The following values of work function, mean nearest-neighbour distance, band gap and surface energy were calculated for 16 films with (11-20) faces with r2SCAN, using the unnamed plane-wave code.

| crystal | crystal structure | film | work function (eV) | mean nearest-neighbour distance (Å) | band gap (eV) | surface energy (J/m²) |
|---|---|---|---|---|---|---|
| Ag(11-20) | P6_3/mmc | 8.6 Å | 4.122 | 2.83 | 0.00 | 1.019 |
| TiTaAlC(11-20) | P6_3mc | 7.7 Å | 3.447 | 2.25 | 0.00 | 2.865 |
| ThLuAl6(11-20) | P-6m2 | 15.7 Å | 3.785 | 2.80 | 0.00 | 1.395 |
| LaAlSi2(11-20) | P-3m1 | 4.2 Å | 3.800 | 2.59 | 0.00 | 1.018 |
| Ta6C2N(11-20) | P312 | 10.8 Å | 3.649 | 2.11 | 0.00 | 3.683 |
| HfVN2(11-20) | P-6m2 | 8.9 Å | 3.926 | 2.04 | 0.00 | 2.153 |
| ZrHfC2(11-20) | P-6m2 | 8.3 Å | 3.534 | 2.23 | 0.00 | 3.481 |
| MgSc2N(11-20) | P6_3/mmc | 4.8 Å | 3.228 | 2.33 | 0.00 | 1.463 |
| SiC(11-20) | R-3m | 7.7 Å | 4.952 | 1.69 | 0.00 | 2.756 |
| CuAuPdSn2(11-20) | P3m1 | 6.7 Å | 4.488 | 2.64 | 0.00 | 0.749 |
| Nb2SbC(11-20) | P6_3/mmc | 6.6 Å | 4.078 | 2.31 | 0.00 | 1.876 |
| Ta2CS(11-20) | R-3m | 4.9 Å | 3.933 | 2.23 | 0.00 | 2.000 |
| Al6Ni2CuPt(11-20) | P3m1 | 8.2 Å | 4.809 | 2.42 | 0.00 | 1.606 |
| GaInN2(11-20) | R-3m | 7.8 Å | 4.551 | 2.09 | 0.00 | 1.793 |
| TiCrC2(11-20) | R-3m | 4.4 Å | 4.321 | 1.98 | 0.00 | 3.116 |
| Ti2GaC(11-20) | P6_3/mmc | 6.1 Å | 3.143 | 2.18 | 0.00 | 2.454 |

The mean nearest-neighbour distance is mostly smaller where the surface energy is higher, though not in every case. The tendency does not hold for TiTaAlC(11-20) and GaInN2(11-20). The surface energy of TiTaAlC(11-20) is higher, 2.865 J/m² against 1.793 J/m², but its mean nearest-neighbour distance, 2.25 Å, is larger than that of GaInN2(11-20), 2.09 Å. At 2.83 Å, the mean nearest-neighbour distance of Ag(11-20) is the largest in the set. That of SiC(11-20), 1.69 Å, is the smallest.